# Formation energy, minimum direct gap, mean nearest-neighbour distance and effective electron mass of crystals of space group R-3

The table below lists the formation energy, minimum direct gap, mean nearest-neighbour distance and effective electron mass of 8 crystals of space group R-3, calculated with PBEsol in VASP.

| crystal | formation energy (eV/atom) | minimum direct gap (eV) | mean nearest-neighbour distance (Å) | electron mass (mₑ) |
|---|---|---|---|---|
| TlAsF6 | −2.15 | 4.555 | 1.915 | 1.02 |
| Cu2WSnO6 | −1.42 | 0.696 | 1.961 | 0.91 |
| CsAuC2N2 | −0.04 | 3.406 | 1.634 | 0.77 |
| YAl3O6 | −3.25 | 4.989 | 1.899 | 0.56 |
| Lu2YAlO6 | −3.40 | 4.011 | 2.015 | 0.44 |
| AgSbS2 | −0.18 | 0.784 | 2.487 | 0.42 |
| InAg6AuS4 | 0.04 | 0.700 | 2.548 | 0.37 |
| Cu3BiS3 | −0.22 | 0.675 | 2.386 | 0.20 |

In most cases, the crystals with the larger mean nearest-neighbour distance showed the smaller effective electron mass. Against the tendency, TlAsF6 shows a larger mean nearest-neighbour distance than CsAuC2N2 (1.915 Å vs. 1.634 Å), while its effective electron mass is larger (1.02 mₑ vs. 0.77 mₑ). The effective electron mass was largest for TlAsF6 (1.02 mₑ) and smallest for Cu3BiS3 (0.20 mₑ).

Calculations of this kind did not show whether all of these crystals could be synthesised, and some were known only as hypothetical structures.